The table lists the mean nearest-neighbour distance and net spin moment per atom of 10 crystals of two elements, as calculated with vdW-DF-cx in SIESTA.

| crystal | structure | mean nearest-neighbour distance (Å) | net moment per atom (μB) |
|---|---|---|---|
| AlCo | CsCl type | 2.4615 | 0.00 |
| CoPt | R-3m | 2.6184 | 0.00 |
| VFe | CsCl type | 2.4658 | 0.36 |
| CrO2 | P4_2/mnm | 1.8861 | 0.67 |
| NiCl2 | CdI2 type | 2.3771 | 0.67 |
| NiCl2 | R-3m | 2.3769 | 0.67 |
| Co7Ir | Fmmm | 2.4479 | 1.37 |
| FeRu | CsCl type | 2.5376 | 1.46 |
| FeNi | CsCl type | 2.4419 | 1.75 |
| Fe3Pt | Cu3Au type | 2.6008 | 2.02 |

Nearly equal mean nearest-neighbour distance (2.4658 Å for VFe, 2.4419 Å for FeNi) does not imply similar net spin moment per atom here, as the values of 0.36 μB and 1.75 μB show. In the present data, the mean nearest-neighbour distance and the net spin moment per atom are not related in any evident way.